Crystals of space group P6_3mc: calculated estimated Vickers hardness, formation energy and Debye temperature

The table lists the estimated Vickers hardness, formation energy and Debye temperature of 10 crystals of space group P6_3mc. All values were calculated with PET-OMat-S in UPET 0.3.1.

| crystal | estimated Vickers hardness (GPa) | formation energy (eV/atom) | elastic Debye temperature (K) |
|---|---|---|---|
| SiC | 27.96 | -0.26 | 1142.6 |
| Si2GeC3 | 25.13 | -0.04 | 933.6 |
| AlGaInN3 | 13.02 | -0.56 | 560.8 |
| Si3GeC2 | 8.84 | 0.18 | 553.7 |
| Ga4SbP3 | 6.22 | -0.31 | 352.5 |
| AlGaInP3 | 6.01 | -0.39 | 382.8 |
| Ga2InAs3 | 4.76 | -0.27 | 277.2 |
| GeSn2C | 4.39 | 0.64 | 261.0 |
| AlGaInSb3 | 3.49 | -0.11 | 225.0 |
| Ga2InSb3 | 3.41 | -0.11 | 214.4 |

Crystals with a higher estimated Vickers hardness tend to have a higher Debye temperature. The trend does not hold for Ga4SbP3 relative to AlGaInP3. The estimated Vickers hardness is higher for Ga4SbP3 (6.22 GPa) than for AlGaInP3 (6.01 GPa). The Debye temperature of Ga4SbP3 (352.5 K) is nonetheless lower than that of AlGaInP3 (382.8 K). The 3 crystals that contain silicon have a mean estimated Vickers hardness of 20.64 GPa. The remaining crystals average 5.90 GPa. Of the crystals listed, SiC has the highest estimated Vickers hardness, at 27.96 GPa. The lowest estimated Vickers hardness belongs to Ga2InSb3, at 3.41 GPa.

Not every crystal considered here is known to be producible. Calculations of this type cannot decide that question, and some of the crystals exist only in theory.